Formation energy, volume per atom and elastic constant C13 for a set of crystals that contain calcium

We consider 7 crystals that contain calcium. Their formation energy, volume per atom and elastic constant C13, given in the table, are results of PET-OMat-S calculations carried out in UPET 0.3.1.

| crystal | formation energy (eV/atom) | volume per atom (Å³) | C13 (GPa) |
|---|---|---|---|
| CaHfPN (R3m) | −1.3102 | 16.660 | 71.3 |
| CaZn2Pd3 (P6/mmm) | −0.6349 | 18.243 | 69.4 |
| CaAg3Pt2 (P6/mmm) | −0.3112 | 19.933 | 66.3 |
| CaV2C2 (P4mm) | −0.1658 | 16.055 | 37.9 |
| Ca3SeS2 (P-3m1) | −2.1082 | 24.403 | 33.2 |
| CaAlSbS (R3m) | −0.9835 | 30.992 | 25.0 |
| Ca2CuS3 (P-6) | −1.0968 | 27.545 | 17.3 |

In most cases, the crystals whose elastic constant C13 is higher are those whose volume per atom is smaller. The tendency does not hold in every case. Compare CaZn2Pd3 and CaV2C2: the former has the higher elastic constant C13 (69.4 GPa against 37.9 GPa), but its volume per atom is larger (18.243 Å³ against 16.055 Å³).